This table collects formation energy and phonon-limited resistivity at 300 K for 10 crystals of three elements, each calculated with PBEsol in the unnamed plane-wave code.

| crystal | structure | formation energy (eV/atom) | resistivity from phonons at 300 K (μΩ cm) |
|---|---|---|---|
| Zr2HfN3 | P-3m1 | -1.92 | 12.33 |
| HfNbN2 | Pmm2 | -1.39 | 27.68 |
| AgAuSn2 | P-3m1 | -0.13 | 11.08 |
| TaWSi4 | Cmmm | -0.48 | 12.12 |
| VWC2 | P-3m1 | -0.14 | 28.46 |
| NbMo2Si6 | C222 | -0.60 | 39.33 |
| In2SbP | R-3m | -0.01 | 32.68 |
| Nb2AlC | R-3m | -0.49 | 28.61 |
| TiNbN2 | Pmm2 | -1.44 | 25.19 |
| BaAlSi | P-6m2 | -0.42 | 74.21 |

At the top of the range in phonon-limited resistivity at 300 K stands BaAlSi with 74.21 μΩ cm. At the bottom stands AgAuSn2 with 11.08 μΩ cm. Across these crystals, knowing the formation energy says little about the phonon-limited resistivity at 300 K. The 3 crystals that contain silicon have a mean phonon-limited resistivity at 300 K of 41.89 μΩ cm, the others one of 23.72 μΩ cm.